This table brings together the minimum direct gap and mean nearest-neighbour distance of 11 crystals that contain oxygen. The numbers come from calculations with RPBE in GPAW 26.7.0. The calculations cover every crystal listed, but they don't show whether each one can be made, and some exist only on paper so far.

```
crystal    structure  minimum direct gap (eV)  mean nearest-neighbour distance (Å)
Al2O3           R-3c                      5.6                                1.894
Y2O3            R-3c                      4.8                                2.257
ZrHf3O8        P-4m2                      4.3                                2.084
ZrO2        I4_1/amd                      4.1                                2.092
Y2SO2          P-3m1                      3.5                                2.411
K2ZrAlBO6        R3m                      3.4                                1.850
LaLuAl2O6      Fm-3m                      3.3                                2.054
TiO2           Fd-3m                      3.2                                1.832
HfTiO4         I-4m2                      2.5                                2.014
TiO2        I4_1/amd                      2.4                                1.964
TiSnPb2O6       I4/m                      2.2                                2.149
```

Among these crystals, Al2O3 has the largest minimum direct gap, at 5.6 eV, while TiSnPb2O6 has the smallest minimum direct gap, at 2.2 eV. Sorting by minimum direct gap leaves the mean nearest-neighbour distance without a clear pattern. Averaged over the 4 crystals that contain titanium, the minimum direct gap is 2.6 eV. For the others it is 4.1 eV.